The electron affinity, minimum direct gap and ionisation energy shown in the table for 6 films that contain phosphorus are not measured but computed, using PBEsol as implemented in CP2K 2026.2. The structures used here were not relaxed with the same method but had been relaxed beforehand with LDA.

| crystal | crystal structure | film | electron affinity (eV) | minimum direct gap (eV) | ionisation energy (eV) |
|---|---|---|---|---|---|
| Al3GaAsP3(11-20) | R3m | 5.8 Å | 5.184 | 0.3 | 5.5 |
| Al3As2P(100) | I-4m2 | 9.9 Å | 4.805 | 1.0 | 5.5 |
| Al2Ga2As3P(11-20) | R3m | 9.8 Å | 4.416 | 1.2 | 5.1 |
| InBP2(11-20) | R3m | 3.6 Å | 4.260 | 1.2 | 5.4 |
| GaP(10-10) | wurtzite | 13.2 Å | 4.070 | 1.4 | 5.3 |
| AlGa4P5(11-20) | R3m | 7.6 Å | 4.386 | 1.5 | 5.5 |

The table suggests that the electron affinity runs against the minimum direct gap, so that a larger minimum direct gap generally goes along with a smaller electron affinity. Compare AlGa4P5(11-20) with InBP2(11-20): AlGa4P5(11-20) has the larger minimum direct gap, 1.5 eV against 1.2 eV, while its electron affinity of 4.386 eV is larger than the 4.260 eV of InBP2(11-20). Averaged over the 3 crystals that contain arsenic, the electron affinity comes to 4.802 eV. The remaining crystals give a mean of 4.239 eV. Of all the crystals in the table, Al3GaAsP3(11-20) has the largest electron affinity, at 5.184 eV, whereas GaP(10-10) has the smallest electron affinity, at 4.070 eV.